The table lists the lattice parameter b and volume per atom of 10 crystals of space group Pmma, calculated with optB88-vdW in VASP.

| crystal | b (Å) | volume per atom (Å³) |
|---|---|---|
| IrMo | 2.78 | 15.060 |
| RuMo | 2.82 | 14.823 |
| TiAl | 2.85 | 16.114 |
| NiW | 2.66 | 13.351 |
| TiNi | 2.85 | 13.490 |
| VPt | 2.70 | 14.310 |
| NiMo | 2.63 | 13.133 |
| TiIn | 3.03 | 19.282 |
| CoMo | 2.64 | 12.890 |
| IrW | 2.79 | 15.239 |

There is a general tendency for the lattice parameter b to increase with the volume per atom. IrMo and TiNi go against this: IrMo has the larger volume per atom (15.060 Å³ against 13.490 Å³), yet its lattice parameter b is smaller (2.78 Å against 2.85 Å). The mean volume per atom is 16.295 Å³ over the 3 crystals that contain titanium and 14.115 Å³ over the remainder.